Hydrogen interstitials: defect formation energy and maximum shift of a host atom

The table lists defect formation energy and maximum shift of a host atom for 8 hydrogen interstitials, calculated with PBEsol in the unnamed code.

```
crystal,crystal structure,defect,defect formation energy (eV),max. shift of a host atom (Å)
IrMo,R-3m,"H interstitial, cell of 33 atoms",0.242,0.05
Si5GeN8,I-4,"H interstitial, cell of 57 atoms",2.627,0.11
Ga3AlN4,Cm,"H interstitial, cell of 33 atoms",2.926,0.48
Cs5RbCl6,P-3m1,"H interstitial, cell of 37 atoms",2.236,0.05
LiH2N,I-4,"H interstitial, cell of 65 atoms",1.789,0.72
VIr3,Cu3Au type,"H interstitial, cell of 33 atoms",0.440,0.10
Cu2AgAsS4,I-42m,"H interstitial, cell of 41 atoms",0.697,0.77
Li7Mg,P-6m2,"H interstitial, cell of 49 atoms",-0.508,0.13
```

Maximum shift of a host atom and defect formation energy show no consistent connection in these data. The H interstitial in Ga3AlN4 has the highest defect formation energy, at 2.926 eV. The H interstitial in Li7Mg has the lowest, at −0.508 eV. The 3 crystals that contain nitrogen have a mean defect formation energy of 2.447 eV. For the others the mean is 0.621 eV. The energies below are for neutral defects and assume that atoms are exchanged with the pure elements.